# Screening of crystals that contain arsenic by bulk modulus, shear modulus, formation energy and volume per atom

For this screening we calculated the bulk modulus, shear modulus, formation energy and volume per atom of 20 crystals that contain arsenic using PET-OMat-S+D3(BJ) as implemented in UPET, and the results are collected in the table.

| crystal | structure | bulk modulus (GPa) | shear modulus (GPa) | formation energy (eV/atom) | volume per atom (Å³) |
|---|---|---|---|---|---|
| Co4SbAs3S4 | R3 | 143.71 | 99.23 | -0.545 | 14.51 |
| Ca3Ag3As2P | P3 | 70.30 | 43.74 | -0.812 | 20.18 |
| Ca3Ag3As2P | P-62c | 69.91 | 43.29 | -0.813 | 20.20 |
| ZnCdAsPS6 | P1 | 29.10 | 15.85 | -0.405 | 21.22 |
| Ga4InAs2P3 | P1 | 71.25 | 40.01 | -0.314 | 22.23 |
| Al4GaAs5 | Imm2 | 71.90 | 39.75 | -0.385 | 22.81 |
| In4AsP2N | R3m | 66.74 | 28.23 | -0.016 | 23.68 |
| Al5GaSb2As4 | P1 | 65.29 | 35.55 | -0.262 | 24.76 |
| Al3SbAs2 | C222 | 66.38 | 34.86 | -0.269 | 24.78 |
| Al7Sb3As3P | P1 | 66.20 | 35.66 | -0.263 | 24.85 |
| Al2In4As3P3 | Cm | 64.50 | 31.28 | -0.256 | 25.01 |
| As4P3I3 | Cm | 28.73 | 14.49 | -0.059 | 25.36 |
| Cd2Sn2AsP3 | C2 | 59.14 | 28.33 | -0.067 | 25.96 |
| AlGa2Sb2As | Imm2 | 56.08 | 31.99 | -0.146 | 26.78 |
| Al3Ga5Sb6As2 | Pm | 54.46 | 29.62 | -0.117 | 27.39 |
| Cs4MnAs2Cl12 | R-3m | 16.64 | 10.13 | -1.664 | 29.36 |
| Bi4Sb3AsTe6Se6 | Pm | 35.09 | 18.35 | -0.252 | 29.46 |
| Bi5As3Te6 | Pm | 42.38 | 18.47 | -0.052 | 30.53 |
| Cd2AsBr | R3m | 28.45 | 8.36 | -0.332 | 30.89 |
| In2SbAs | P3m1 | 45.26 | 17.94 | -0.078 | 31.79 |

In2SbAs stands out with the largest volume per atom in the table (31.79 Å³), and Co4SbAs3S4 has the smallest volume per atom (14.51 Å³). Sorting the table by volume per atom shows that the bulk modulus mostly goes the other way, so a larger volume per atom tends to go with a lower bulk modulus.

An exception to this trend shows up with Al2In4As3P3 and ZnCdAsPS6. Although Al2In4As3P3 has the larger volume per atom of the two (25.01 Å³ against 21.22 Å³), its bulk modulus is higher, at 64.50 GPa against 29.10 GPa. The same happens with In2SbAs and As4P3I3. Although In2SbAs has the larger volume per atom of the two (31.79 Å³ versus 25.36 Å³), its bulk modulus is higher, with 45.26 GPa for In2SbAs against 28.73 GPa for As4P3I3.